### Crystals of space group P-3m1: calculated Young's modulus and lattice thermal conductivity at 300 K

The Young's modulus and lattice thermal conductivity at 300 K shown here for 11 crystals of space group P-3m1 were not measured but calculated, with PBEsol as implemented in VASP 6.6.1.

\begin{tabular}{lrr}
\hline
crystal & Young's modulus (GPa) & lattice thermal conductivity at 300 K (W/(m K)) \\
\hline
BaCa2Sb2 & 44.24 & 2.7 \\
Sc2InN3 & 310.06 & 12.0 \\
CaMg2Bi2 & 59.56 & 3.8 \\
Pb3SeS2 & 81.19 & 1.5 \\
Ca2MgTe3 & 64.49 & 4.0 \\
Sc2AlN3 & 381.85 & 23.1 \\
Sc2GaN3 & 296.59 & 10.6 \\
Li2ZrN2 & 279.64 & 14.0 \\
GaInAg2O4 & 99.10 & 12.9 \\
CaZn2P2 & 119.84 & 6.8 \\
Sc2Ga3InN6 & 270.82 & 6.2 \\
\hline
\end{tabular}

The highest lattice thermal conductivity at 300 K in the table was found for Sc2AlN3 (23.1 W/(m K)), the lowest for Pb3SeS2 (1.5 W/(m K)). The Young's modulus and the lattice thermal conductivity at 300 K tended to rise together: where the Young's modulus was higher, the lattice thermal conductivity at 300 K was usually higher as well. This did not hold for Sc2InN3 and Li2ZrN2. The Young's modulus of Sc2InN3, 310.06 GPa, exceeded that of Li2ZrN2, 279.64 GPa, but the lattice thermal conductivity at 300 K of Sc2InN3 was lower, at 12.0 W/(m K) against 14.0 W/(m K). A further exception was Pb3SeS2, which had a higher Young's modulus than CaMg2Bi2 (81.19 GPa against 59.56 GPa), yet its lattice thermal conductivity at 300 K of 1.5 W/(m K) was lower than that of CaMg2Bi2, at 3.8 W/(m K). No uniform direction of change in the lattice thermal conductivity at 300 K was found down the group, as the series Sc2AlN3 23.1 W/(m K), Sc2GaN3 10.6 W/(m K), Sc2InN3 12.0 W/(m K) showed.